### Calculated elastic constant C13, transverse speed of sound and maximum zone-centre phonon frequency without LO shift of crystals of three elements

Calculations with GFN1-xTB in tblite 0.8.0 provided the elastic constant C13, transverse speed of sound and maximum zone-centre phonon frequency without LO shift for the 11 crystals of three elements in the following table.

| crystal | C13 (GPa) | transverse speed of sound (km/s) | max. phonon at Γ, no LO shift (cm⁻¹) |
|---|---|---|---|
| Si5SnC6 (P3m1) | 82.39 | 5.60 | 881 |
| Si7GeSn2 (R3m) | 49.61 | 2.87 | 503 |
| AlIn4P5 (R3m) | 44.27 | 2.52 | 370 |
| In3As2P (P3m1) | 41.90 | 1.77 | 332 |
| Al5As3P2 (R3m) | 38.51 | 3.13 | 428 |
| Al7As3P4 (R3m) | 37.73 | 3.38 | 432 |
| Al6SbP5 (P3m1) | 37.70 | 2.75 | 461 |
| Ga4InAs5 (R3m) | 35.86 | 2.24 | 256 |
| Al4GaP5 (R3m) | 35.40 | 3.87 | 414 |
| AlGa2As3 (P3m1) | 34.31 | 2.46 | 329 |
| Cu2HgBr4 (I-42m) | 12.22 | 1.17 | 182 |

Among these crystals, the highest maximum zone-centre phonon frequency without LO shift belongs to Si5SnC6, at 881 cm⁻¹, and the lowest to Cu2HgBr4, at 182 cm⁻¹. Where the transverse speed of sound is higher, the maximum zone-centre phonon frequency without LO shift is in most cases higher too. For Al4GaP5 and Si7GeSn2, the tendency is reversed. Although Al4GaP5 has the higher transverse speed of sound (3.87 km/s against 2.87 km/s), its maximum zone-centre phonon frequency without LO shift of 414 cm⁻¹ is lower than that of Si7GeSn2, 503 cm⁻¹.